**Calculated surface energy and minimum direct gap for films with (110) faces**

For this comparison I took 16 films with (110) faces and calculated their surface energy and minimum direct gap with PBEsol, using the unnamed code.

| crystal | crystal structure | film | surface energy (J/m²) | minimum direct gap (eV) |
|---|---|---|---|---|
| ScAlN2(110) | P4/mmm | 4.3 Å | 1.23 | 1.09 |
| GaN(110) | zinc blende | 8.0 Å | 1.95 | 1.66 |
| MgZnTe2(110) | I-42d | 11.1 Å | 0.35 | 2.09 |
| SiO2(110) | C222_1 | 4.3 Å | 0.55 | 5.53 |
| ZnTe(110) | zinc blende | 17.3 Å | 0.34 | 1.56 |
| KNaSe(110) | half-Heusler | 12.9 Å | 0.24 | 1.94 |
| TiO2(110) | I4_1/amd | 9.3 Å | 1.28 | 2.28 |
| AlP(110) | zinc blende | 7.7 Å | 0.98 | 1.73 |
| Ba3ZnN2O(110) | P4/mmm | 14.4 Å | 0.39 | 0.28 |
| MgF2(110) | rutile | 16.4 Å | 0.67 | 5.96 |
| AlSb(110) | zinc blende | 8.7 Å | 0.63 | 1.16 |
| AgCl(110) | rock salt | 21.2 Å | 0.38 | 0.87 |
| LaNiBi(110) | half-Heusler | 4.7 Å | 0.91 | 0.60 |
| LiH(110) | rock salt | 9.8 Å | 0.81 | 2.70 |
| GeO2(110) | C222_1 | 4.4 Å | 0.37 | 3.54 |
| AgGaS2(110) | I-42d | 18.0 Å | 0.43 | 1.35 |

Knowing the surface energy of a crystal in this table does not help much in guessing its minimum direct gap. Of all the crystals in the table, GaN(110) has the highest surface energy, 1.95 J/m². The lowest surface energy, 0.24 J/m², belongs to KNaSe(110). On average, the surface energy is 1.19 J/m² for the 3 crystals that contain nitrogen and 0.61 J/m² for the rest.